### Crystals of the CdI2 type and their minimum optical phonon frequency, maximum zone-centre phonon frequency without LO shift and lattice parameter a

This table covers minimum optical phonon frequency, maximum zone-centre phonon frequency without LO shift and lattice parameter a for 9 crystals of the CdI2 type. The numbers come from calculations. They were run in MACE with MACE-MPA-0.

| crystal | min. optical phonon at Γ (cm⁻¹) | max. phonon at Γ, no LO shift (cm⁻¹) | a (Å) |
|---|---|---|---|
| Nb2C | 153.0 | 549.50 | 3.1519 |
| BaGe2 | 102.9 | 170.08 | 4.3878 |
| V2C | 193.9 | 558.21 | 2.9047 |
| MgSi2 | 127.2 | 384.30 | 3.7083 |
| SrSi2 | 158.6 | 361.19 | 3.9991 |
| BaSi2 | 131.7 | 346.17 | 4.1168 |
| W2C | 81.0 | 483.50 | 3.0618 |
| PtTe2 | 101.2 | 160.24 | 4.0732 |
| CaSi2 | 175.1 | 387.58 | 3.8806 |

The lattice parameter a and the maximum zone-centre phonon frequency without LO shift tend to move in opposite directions. A larger lattice parameter a usually comes with a lower maximum zone-centre phonon frequency without LO shift. Not every pair fits. Nb2C has the larger lattice parameter a, 3.1519 Å compared with 3.0618 Å for W2C. Its maximum zone-centre phonon frequency without LO shift, 549.50 cm⁻¹, is higher than the 483.50 cm⁻¹ of W2C.

BaGe2 has the largest lattice parameter a in the table, at 4.3878 Å. V2C has the smallest, at 2.9047 Å. The lattice parameter a of BaSi2 is 4.1168 Å. The lattice parameter a of PtTe2 is 4.0732 Å, nearly the same. The maximum zone-centre phonon frequency without LO shift is 346.17 cm⁻¹ for BaSi2 and 160.24 cm⁻¹ for PtTe2.